# Crystals of space group P4/mmm: net spin moments per atom

We look at 10 crystals of space group P4/mmm. The table gives their net spin moments per atom. The values were calculated in FLEUR MaX-R8.1 with PBE. The crystal structures were relaxed beforehand with PBEsol. The mean atomic mass does not come from the calculations. It is found from the formula alone.

```
crystal,mean atomic mass (u),net moment per atom (μB)
MnFe3,55.6,1.8
MnFe2Ni3,57.1,1.3
Fe2CoNi5,58.0,1.3
ZnFeO2,38.3,1.0
MnGa2Ir,96.7,0.6
Ba2NbFeO6,51.9,0.4
Sr2VMnO6,37.7,0.3
Al2Ni9Ge,54.6,0.1
Mn2GaAu,94.1,0.0
Mn2InAu,105.4,0.0
```

5 crystals in the table contain iron. Their mean net spin moment per atom is 1.2 μB. The other crystals have a mean net spin moment per atom of 0.2 μB. There is no clear connection between the net spin moment per atom and the mean atomic mass in these data.